Crystals of space group R-3m and their band gap and mean nearest-neighbour distance

For this table we took 13 crystals of space group R-3m and ran BLYP calculations in VASP to get their band gap and mean nearest-neighbour distance.

| crystal | band gap (eV) | mean nearest-neighbour distance (Å) |
|---|---|---|
| MgCN2 | 3.80 | 1.483 |
| Al4C3 | 1.62 | 1.986 |
| Zr3Si3N8 | 1.16 | 2.007 |
| MgO | 4.06 | 2.134 |
| LiScF4 | 5.76 | 2.138 |
| Zr3Hf3N8 | 0.85 | 2.154 |
| Al2PN | 0.00 | 2.267 |
| Nb2AlN | 0.00 | 2.398 |
| Hf2AlN | 0.00 | 2.449 |
| Al4Ni | 0.00 | 2.624 |
| Al4Cu | 0.00 | 2.724 |
| CuPt | 0.00 | 2.726 |
| Ta3Nb2Ru3 | 0.00 | 2.787 |

When we lined up band gap against mean nearest-neighbour distance, the crystals with a larger band gap mostly had a smaller mean nearest-neighbour distance, though not in every case. An exception we marked was LiScF4. Its band gap of 5.76 eV was larger than the 1.62 eV of Al4C3, but its mean nearest-neighbour distance of 2.138 Å came out larger than the 1.986 Å of Al4C3.